# Films with (11-20) faces and their calculated electron affinity, ionisation energy and band gap

For 11 films with (11-20) faces we calculated the electron affinity, ionisation energy and band gap with PBEsol in Quantum ESPRESSO, and the table collects the results.

| crystal | crystal structure | film | electron affinity (eV) | ionisation energy (eV) | band gap (eV) |
|---|---|---|---|---|---|
| Al5As3P2(11-20) | R3m | 7.9 Å | 4.41 | 5.52 | 1.1 |
| GeSnTeS(11-20) | R3m | 8.2 Å | 4.05 | 4.70 | 0.7 |
| Ge2TeSe(11-20) | R3m | 4.0 Å | 4.04 | 4.61 | 0.6 |
| LiYS2(11-20) | R-3m | 3.9 Å | 2.65 | 5.67 | 3.0 |
| GaAlN2(11-20) | – | 8 Å, Al at the surface | 3.60 | 5.75 | 2.2 |
| ScGaN2(11-20) | R-3m | 9.3 Å | 2.89 | 4.07 | 1.2 |
| CsRbH2(11-20) | R-3m | 8.6 Å | 0.86 | 3.01 | 2.2 |
| Ba2CaF6(11-20) | P-3m1 | 6.3 Å | 0.82 | 6.26 | 5.4 |
| Cd4Te2SeS(11-20) | R3m | 8.8 Å | 4.14 | 5.49 | 1.4 |
| InAgO2(11-20) | R-3m | 9.9 Å | 4.67 | 5.11 | 0.4 |
| HfSiC2(11-20) | P3m1 | 8.2 Å | 3.23 | 3.70 | 0.5 |

The band gap is largest for Ba2CaF6(11-20) (5.4 eV) and smallest for InAgO2(11-20) (0.4 eV). As a rough pattern, crystals with a larger electron affinity tend to have a smaller band gap, though not every pair follows it. One pair that breaks the pattern is Cd4Te2SeS(11-20) and HfSiC2(11-20). The electron affinity of Cd4Te2SeS(11-20) is 4.14 eV and that of HfSiC2(11-20) is 3.23 eV, yet the band gap of Cd4Te2SeS(11-20), 1.4 eV, is larger than the 0.5 eV of HfSiC2(11-20).